# Computed defect formation energy and density of states near the Fermi level for point defects in crystals that contain arsenic

For 8 point defects in crystals that contain arsenic, we calculated the defect formation energy and density of states near the Fermi level. The calculations used PBE+D3(BJ) and were carried out in VASP 6.6.1.

\begin{tabular}{lrrrr}
\hline
crystal & crystal structure & defect & defect formation energy (eV) & DOS within 0.4 eV of the Fermi level (states/eV per atom) \\
\hline
As2TeC2 & P-3m1 & C vacancy, cell of 34 atoms & -1.4 & 0.23 \\
Sb4As3Br3 & C2/m & Sb vacancy (site 2 of 2), cell of 39 atoms & 0.7 & 0.20 \\
MoAs2 & I4/mmm & B interstitial, cell of 28 atoms & 3.8 & 0.64 \\
Sb2AsS2 & C2/m & Sb vacancy (5-fold site), cell of 29 atoms & 2.5 & 0.34 \\
As & Cmce & As interstitial, cell of 25 atoms & 2.2 & 0.26 \\
NbAs2 & I4/mmm & Nb vacancy, cell of 26 atoms & 2.6 & 0.44 \\
ZrTiAs2Br2 & P2/m & As interstitial, cell of 25 atoms & 0.5 & 0.49 \\
As4P & Cm & P-on-As antisite (site 8 of 8), cell of 30 atoms & 0.1 & 0.14 \\
\hline
\end{tabular}

- The density of states near the Fermi level and the defect formation energy mostly move together. A higher density of states near the Fermi level usually comes with a higher defect formation energy.
- The As interstitial in ZrTiAs2Br2 and the Sb vacancy in Sb2AsS2 go against this tendency. The As interstitial in ZrTiAs2Br2 has the higher density of states near the Fermi level, 0.49 states/eV per atom against 0.34 states/eV per atom. Yet its defect formation energy is lower, 0.5 eV against 2.5 eV.
- The density of states near the Fermi level is highest for the B interstitial in MoAs2 (0.64 states/eV per atom) and lowest for the P-on-As antisite in As4P (0.14 states/eV per atom).

These are neutral defects. The energies take the pure elements as the source and sink of atoms.